With r2SCAN in the unnamed code, the c-axis lattice thermal conductivity at 300 K and minimum optical phonon frequency were calculated for 9 crystals that contain gallium. The results are listed in the table.

```
crystal,c-axis lattice thermal conductivity at 300 K (W/(m K)),min. optical phonon at Γ (cm⁻¹)
Al5GaN6 (P3m1),63.66,102
Ga6AsN5 (P31m),56.13,117
Ga2BSbAs2 (P3m1),32.14,59
Al3Ga3Sb5As (P3m1),16.32,31
Ga6SbAs4P (P3m1),15.11,36
Al2GaInSb4 (P3m1),11.24,33
AlGa3InSb5 (R3m),10.81,31
Al2Ga4Sb3P3 (P3m1),10.71,36
Ga2In4Sb3As3 (P3m1),8.69,26
```

At the top of the range in minimum optical phonon frequency stands Ga6AsN5, with 117 cm⁻¹. At the bottom stands Ga2In4Sb3As3, with 26 cm⁻¹. In most cases, a higher c-axis lattice thermal conductivity at 300 K goes with a higher minimum optical phonon frequency. Exceptions may occur. One exception is Al3Ga3Sb5As compared with Al2Ga4Sb3P3: Al3Ga3Sb5As has the higher c-axis lattice thermal conductivity at 300 K of the two (16.32 W/(m K) against 10.71 W/(m K)), yet its minimum optical phonon frequency is lower (31 cm⁻¹ against 36 cm⁻¹). If only the 3 crystals that contain indium are taken, the mean minimum optical phonon frequency is 30 cm⁻¹. For the others, the mean is 64 cm⁻¹.